Volume per atom and formation energy in crystals of four elements

Calculations with PET-OMat-S in UPET 0.3.1 gave the volume per atom and formation energy of 7 crystals of four elements. The table shows the results. Unlike the other columns, the mean atomic mass is not computed. It is fixed by the formula.

| crystal | volume per atom (Å³) | mean atomic mass (u) | formation energy (eV/atom) |
|---|---|---|---|
| Al3Ga2As4P (I-4m2) | 23.06 | 55.1 | -0.44 |
| Zn3HgTe2S2 (P3m1) | 26.37 | 89.5 | -0.42 |
| YZnSiN3 (Cc) | 12.62 | 37.4 | -1.08 |
| Co3NiSb3As5 (Pm) | 17.78 | 81.3 | -0.20 |
| SnPb4Te2S3 (I4mm) | 30.01 | 129.9 | -0.44 |
| Ni3PtSi3Ge (Pm) | 13.35 | 66.0 | -0.47 |
| MnNiAgGe (F-43m) | 14.52 | 73.5 | 0.10 |

There is a trend between the mean atomic mass and the volume per atom. Crystals with a higher mean atomic mass mostly show a larger volume per atom. MnNiAgGe and Al3Ga2As4P go against this trend. MnNiAgGe has the higher mean atomic mass of the two, 73.5 u against 55.1 u. Yet its volume per atom is smaller: 14.52 Å³ against 23.06 Å³. The volume per atom is largest for SnPb4Te2S3, at 30.01 Å³. It is smallest for YZnSiN3, at 12.62 Å³. Crystals that contain nickel number 3. On average their volume per atom is 15.22 Å³, against 23.02 Å³ for the others.